Calculations with revPBE in SIESTA 5.4.2 were carried out for 6 crystals of space group Imm2 that contain arsenic. The resulting lattice parameter a and minimum direct gap are summarized in the table.

```json
[
  {"crystal": "Al3As2P", "a (Å)": 4.033, "minimum direct gap (eV)": 1.746},
  {"crystal": "AlGa2AsP2", "a (Å)": 3.993, "minimum direct gap (eV)": 1.421},
  {"crystal": "Al3SbAs2", "a (Å)": 4.207, "minimum direct gap (eV)": 1.242},
  {"crystal": "Al3Sb2As", "a (Å)": 4.319, "minimum direct gap (eV)": 1.101},
  {"crystal": "GaB2As3", "a (Å)": 3.630, "minimum direct gap (eV)": 1.068},
  {"crystal": "Ga2InAsP2", "a (Å)": 4.090, "minimum direct gap (eV)": 0.419}
]
```

When the crystals are compared by lattice parameter a, no consistent pattern in the minimum direct gap emerges. Values of the lattice parameter a range from 3.630 Å for GaB2As3 to 4.319 Å for Al3Sb2As.